Using GPAW with r2SCAN+D3(BJ), I calculated the minimum direct gaps of 10 crystals that contain lead, and these are the values. The crystal structures had been relaxed with PBEsol before these calculations. The mean atomic mass is taken from the formula and is not an output of the calculations.

```
crystal                     mean atomic mass (u)  minimum direct gap (eV)
Li2PbO3 (Cmc2_1)                              45                      1.5
LiPbF3 (cubic perovskite)                     54                      4.4
KPbIBrCl (Pmmm)                               98                      1.6
RbPbIBrCl (Pmmm)                             107                      1.6
CdPbSeS (R3m)                                108                      1.3
CsPbBr3 (cubic perovskite)                   116                      1.9
CsPbIBrCl (Pmmm)                             116                      1.6
ZnPbTe2 (P-4m2)                              132                      1.6
CsPbI3 (Pnma)                                144                      2.9
CsPbI3 (cubic perovskite)                    144                      1.5
```

The largest minimum direct gap I found is that of LiPbF3 (4.4 eV). The smallest minimum direct gap is that of CdPbSeS (1.3 eV). In this table I see no clear relation between the mean atomic mass and the minimum direct gap.